Density, lattice parameter a and formation energy for a set of crystals of space group Pm-3m

Calculated values of density, lattice parameter a and formation energy are reported here for 13 crystals of space group Pm-3m. All calculations used HSE06 as implemented in VASP.

```
crystal   density (g/cm³)   a (Å)  formation energy (eV/atom)
Ta3MoC4              13.2  4.4199                       -0.49
Ca3SnO                3.8  4.8323                       -1.68
CaSn3Se4              5.5  5.9982                       -0.85
TiTa3C4              12.3  4.4151                       -0.85
Zn3SnO                6.9  4.3023                       -0.14
GaIn3As4              6.7  5.6008                       -0.06
Cd3SnO                7.7  4.6724                       -0.12
Sn3PbTe4              6.8  6.3961                       -0.31
ZrTa3C4              12.4  4.4986                       -0.81
Ni3PtSi8              6.0  5.4809                       -0.37
Ca3SnSe4              4.3  5.9680                       -1.76
Ga3InAs4              6.5  5.4329                       -0.03
Ta3WC4               14.9  4.4200                       -0.46
```

The data show a tendency for density to decrease as lattice parameter a increases: entries with a larger lattice parameter a mostly have a lower density. The tendency does not hold for Sn3PbTe4 compared with Ca3SnO. With lattice parameter a values of 6.3961 Å and 4.8323 Å, their densities are 6.8 g/cm³ and 3.8 g/cm³, so the density of Sn3PbTe4 is higher.

Sn3PbTe4 has the largest lattice parameter a, at 6.3961 Å. Zn3SnO has the smallest, at 4.3023 Å. The mean lattice parameter a is 4.4384 Å among the 4 crystals that contain carbon and 5.4093 Å among the rest.